Density of states near the Fermi level and work function of films that contain silicon

For 15 films that contain silicon, the density of states near the Fermi level and work function were calculated at the LDA level using Quantum ESPRESSO 7.5. The results are collected in the following table. Before the calculations, each structure was relaxed using PBEsol.

| crystal | crystal structure | film | DOS within 0.2 eV of the Fermi level (states/eV per atom) | work function (eV) |
|---|---|---|---|---|
| ZrSi2(110) | Cmcm | 14.3 Å | 0.352 | 3.395 |
| LaTiSi2(110) | Pmn2_1 | 10.1 Å | 0.783 | 3.511 |
| CaSi(100) | Cmcm | 11.2 Å | 0.554 | 3.669 |
| TaVSi4(0001) | – | 8 Å, Ta at the surface | 0.731 | 4.136 |
| CaSi2(11-20) | CdI2 type | 11.6 Å | 0.225 | 4.155 |
| TiSiGe(001) | C2/c | 10.8 Å | 0.643 | 4.180 |
| Ti2SiGe3(100) | C2 | 8.6 Å | 0.531 | 4.470 |
| TiNiSi2(100) | Pmn2_1 | 9.5 Å | 0.486 | 4.535 |
| NbSi2(0001) | P6_222 | 4.4 Å | 0.765 | 4.549 |
| NiSi(001) | Pnma | 13.8 Å | 0.402 | 4.662 |
| VCrSi4(0001) | – | 8 Å, Cr at the surface | 0.730 | 4.695 |
| Si3C(11-20) | P3m1 | 10.1 Å | 0.168 | 4.806 |
| CoNiSi4(100) | P4/nmm | 3.8 Å | 0.506 | 4.915 |
| NiPtSi2(110) | P4mm | 9.2 Å | 0.213 | 5.106 |
| CoSi2(110) | – | 8 Å, Si at the surface | 0.654 | 5.212 |

No clear trend connects the work function with the density of states near the Fermi level for these crystals. Averaged over the 4 crystals that contain nickel, the work function is 4.804 eV, compared with 4.253 eV for the remaining crystals.